The table lists 14 crystals of space group P6_3/mmc with their longitudinal speed of sound, transverse speed of sound, volume per atom and Poisson's ratio, calculated with PET-OMat-S in UPET.

| crystal | longitudinal speed of sound (km/s) | transverse speed of sound (km/s) | volume per atom (Å³) | Poisson's ratio |
|---|---|---|---|---|
| VCrN2 | 9.89 | 6.15 | 8.40 | 0.19 |
| Zr3CN2 | 7.70 | 4.49 | 12.47 | 0.24 |
| YNbN2 | 7.70 | 4.64 | 12.33 | 0.21 |
| Nb2RuC | 6.33 | 3.20 | 14.13 | 0.33 |
| Nb2Co3Ru | 5.90 | 3.00 | 13.38 | 0.33 |
| HfNb4C3 | 5.77 | 2.83 | 13.92 | 0.34 |
| AlW3C2 | 5.24 | 2.75 | 12.51 | 0.31 |
| Ni3Pd | 5.23 | 2.48 | 12.02 | 0.35 |
| YMgGe | 5.02 | 3.00 | 21.82 | 0.22 |
| Mg3Sn | 4.15 | 2.01 | 22.67 | 0.35 |
| HfCuSn | 4.08 | 2.20 | 18.49 | 0.29 |
| Hf3Ta2Si | 4.06 | 2.13 | 20.13 | 0.31 |
| HfCu3 | 3.96 | 1.59 | 14.56 | 0.40 |
| HfAg3 | 3.61 | 1.64 | 18.89 | 0.37 |

The transverse speed of sound and the Poisson's ratio tend to move in opposite directions. Nb2RuC and HfCuSn run against this. Nb2RuC has the higher transverse speed of sound (3.20 km/s against 2.20 km/s), but its Poisson's ratio, 0.33, is higher than the 0.29 of HfCuSn. A further exception is found for HfNb4C3 and Hf3Ta2Si: HfNb4C3 has the higher transverse speed of sound (2.83 km/s against 2.13 km/s), yet its Poisson's ratio is higher than that of Hf3Ta2Si (0.34 against 0.31). The 3 crystals that contain nitrogen have a mean Poisson's ratio of 0.21, the others one of 0.33. The highest Poisson's ratio in the table is found for HfCu3 (0.40), the lowest for VCrN2 (0.19).